The following values of maximum zone-centre phonon frequency without LO shift and density were obtained from MACE-MPA-0+D3(BJ) calculations in MACE for 8 crystals that contain indium.

```
crystal    structure  max. phonon at Γ, no LO shift (cm⁻¹)  density (g/cm³)
GaInTeSe       P-6m2                                   259              5.5
GaInSe2          R3m                                   258              5.2
GaInO3        Cmc2_1                                   668              6.0
LiInSn2O6       Pmm2                                   697              5.4
In2SeS        P6_3mc                                   276              4.9
AlInP2         P-4m2                                   411              3.7
In2SeS2         Imm2                                   297              4.6
GaIn3Sb4          Pm                                   203              5.7
```

Within this table, the maximum zone-centre phonon frequency without LO shift and the density appear to be unrelated. Among these crystals, the maximum zone-centre phonon frequency without LO shift of LiInSn2O6 is the highest, at 697 cm⁻¹. That of GaIn3Sb4 is the lowest, at 203 cm⁻¹. Among the crystals listed, 4 contain selenium. Their mean maximum zone-centre phonon frequency without LO shift is 272 cm⁻¹, compared with 495 cm⁻¹ for the rest.